### Point defects in crystals that contain nitrogen: gap between filled and empty levels and maximum atomic spin moment

The table below lists gap between filled and empty levels and maximum atomic spin moment for 10 point defects in crystals that contain nitrogen, calculated with PBE0@PBE in GPAW 26.7.0. The crystal structures had been relaxed beforehand with a different method, PBE.

```
crystal     crystal structure                                      defect  gap between filled and empty levels (eV)  max. spin moment of an atom (μB)
GaInN2                    R3m                In vacancy, cell of 27 atoms                                     1.403                               0.3
YGa9In2N12                 P1  Ga vacancy (site 4 of 9), cell of 23 atoms                                     1.383                               0.3
Si3GeSn2N8                 Pm                                     6.25% C                                     2.812                               0.2
Al5GaN6                    Cm  Al vacancy (site 4 of 5), cell of 35 atoms                                     1.286                               0.2
AlB2N3                   Imm2                   C-doped, cell of 30 atoms                                     2.514                               0.2
Si3N4                    P31c                  Se-doped, cell of 28 atoms                                     1.990                               0.2
AlGa4InN6                P3m1           Ga interstitial, cell of 37 atoms                                     1.372                               0.1
Mg2SiGeN4                  Pc                  Bi-doped, cell of 32 atoms                                     1.623                               0.1
LiYNCl                    R3m                 N vacancy, cell of 27 atoms                                     1.141                               0.1
B3PN2                      Cm   P vacancy (site 2 of 2), cell of 35 atoms                                     1.504                               0.1
```

The gap between filled and empty levels ranges from 1.141 eV for the N vacancy in LiYNCl to 2.812 eV for Si3GeSn2N8 with 6.25% C. A plot of the gap between filled and empty levels against the maximum atomic spin moment for these crystals would show no clear trend. For the 3 entries that contain silicon, the mean gap between filled and empty levels comes to 2.142 eV. The rest of the table averages 1.515 eV.